### Computed Fermi velocity, volume per atom, density of states near the Fermi level and formation energy of crystals of space group R3m

The table lists the Fermi velocity, volume per atom, density of states near the Fermi level and formation energy of 11 crystals of space group R3m, calculated with PBE in SIESTA.

```
crystal  mean Fermi velocity (×10⁵ m/s)  volume per atom (Å³)  DOS within 0.2 eV of the Fermi level (states/eV per atom)  formation energy (eV/atom)
ZnCuO2                             2.26                12.042                                                       0.68                      -0.996
TiNbSiC                            4.08                13.766                                                       0.61                      -0.626
B2SbN                              4.09                12.444                                                       0.19                       0.656
TaNbCN                             7.62                11.168                                                       0.30                      -0.963
GaAuSe2                            3.17                27.074                                                       0.26                      -0.182
TaVCN                              4.53                10.141                                                       0.44                      -0.922
TiTaC                              3.49                13.631                                                       0.70                      -0.632
InBSb2                             4.34                27.343                                                       0.18                       0.411
VNiF                               2.59                11.496                                                       0.97                      -0.990
CdNiSe2                            2.94                24.816                                                       0.74                      -0.222
TiWGe                              2.90                16.380                                                       1.04                       0.161
```

As a rule, the volume per atom rises as the formation energy rises, although individual crystals deviate. B2SbN is an exception to this: its formation energy is higher than that of CdNiSe2 (0.656 eV/atom against -0.222 eV/atom), yet its volume per atom is smaller (12.444 Å³ against 24.816 Å³). The tendency also fails for TaVCN relative to ZnCuO2. The formation energy of TaVCN is higher (-0.922 eV/atom compared with -0.996 eV/atom), whereas its volume per atom is smaller, with 10.141 Å³ compared with 12.042 Å³. With PBE, densities usually come out slightly too low, because the calculated volumes are slightly larger than measured.